This section reports calculated mean nearest-neighbour distance, minimum direct gap and density for 6 crystals of two elements. All values come from WC calculations carried out in Quantum ESPRESSO 7.5.

```
crystal               mean nearest-neighbour distance (Å)  minimum direct gap (eV)  density (g/cm³)
SiO2 (P3_121)                                       1.622                      6.0              2.6
GaN (wurtzite)                                      1.949                      1.8              6.1
ZnS (zinc blende)                                   2.323                      2.0              4.2
RuSi (P2_13)                                        2.382                      0.3              8.3
Na2Se (P6_3/mmc)                                    2.956                      1.1              3.0
Rb2Se (antifluorite)                                3.443                      2.3              3.3
```

Taken as a whole, the table suggests that a smaller minimum direct gap usually accompanies a higher density. One departure from the trend involves ZnS and Na2Se. The density is 4.2 g/cm³ for ZnS and 3.0 g/cm³ for Na2Se, whereas the minimum direct gap is 2.0 eV and 1.1 eV respectively, so the minimum direct gap of ZnS is larger despite its higher density. The largest minimum direct gap in the table belongs to SiO2 (6.0 eV). The smallest minimum direct gap belongs to RuSi (0.3 eV).